What follows is a table of density of states near the Fermi level and maximum atomic spin moment for 7 crystals that contain vanadium, computed with GPAW at the r2SCAN level.

| crystal | structure | DOS within 0.2 eV of the Fermi level (states/eV per atom) | max. spin moment of an atom (μB) |
|---|---|---|---|
| Nb2VCN2 | I4mm | 0.429 | 1.814 |
| VAlCo2 | Heusler | 0.307 | 1.117 |
| VO2 | I4_1/amd | 0.411 | 1.105 |
| V3Zn | Cu3Au type | 0.789 | 0.484 |
| VTlAgF6 | F-43m | 0.918 | 1.010 |
| NbVO4 | Cmmm | 0.228 | 1.746 |
| Ba2VPN4 | P4mm | 0.188 | 0.984 |

Of all entries, VTlAgF6 has the highest density of states near the Fermi level, at 0.918 states/eV per atom, while Ba2VPN4 has the lowest density of states near the Fermi level, at 0.188 states/eV per atom. In this table, the density of states near the Fermi level and the maximum atomic spin moment show no clear relation to each other.